## Table of minimum direct gap, mean nearest-neighbour distance and effective hole mass for crystals that contain tin

I calculated the minimum direct gap, mean nearest-neighbour distance and effective hole mass of 11 crystals that contain tin with r2SCAN in GPAW 26.7.0, and the table below lists the results.

| crystal | structure | minimum direct gap (eV) | mean nearest-neighbour distance (Å) | hole mass (mₑ) |
|---|---|---|---|---|
| SnCN2 | R-3m | 1.70 | 1.57 | 0.35 |
| Ge2SnO6 | C2 | 3.46 | 1.77 | 4.70 |
| Hf2TiSnO8 | I-42m | 2.71 | 1.98 | 1.90 |
| SrTi2SnO6 | Fm-3m | 1.81 | 2.12 | 0.70 |
| SiGeSn2Se4S4 | C2 | 2.28 | 2.27 | 0.85 |
| Si11Sn | C2 | 0.84 | 2.37 | 0.21 |
| Tl2SnAs2S6 | P-3 | 1.36 | 2.46 | 1.86 |
| ZrSnSe4 | I-4 | 1.43 | 2.54 | 0.87 |
| SiGeSn2 | P-4m2 | 0.32 | 2.62 | 0.05 |
| K2SnI4BrCl | I4mm | 0.79 | 2.98 | 0.86 |
| SnTe | P6_3/mmc | 0.52 | 3.11 | 0.09 |

Crystals with a larger mean nearest-neighbour distance mostly have a smaller minimum direct gap, though not without exceptions. Compare Hf2TiSnO8 with SnCN2: the first has the larger mean nearest-neighbour distance (1.98 Å against 1.57 Å) and still the larger minimum direct gap (2.71 eV against 1.70 eV). Of all entries, Ge2SnO6 comes out with the largest minimum direct gap (3.46 eV), while SiGeSn2 has the smallest (0.32 eV). For the 3 entries that contain oxygen, the mean minimum direct gap comes to 2.66 eV, compared with 1.16 eV for all others.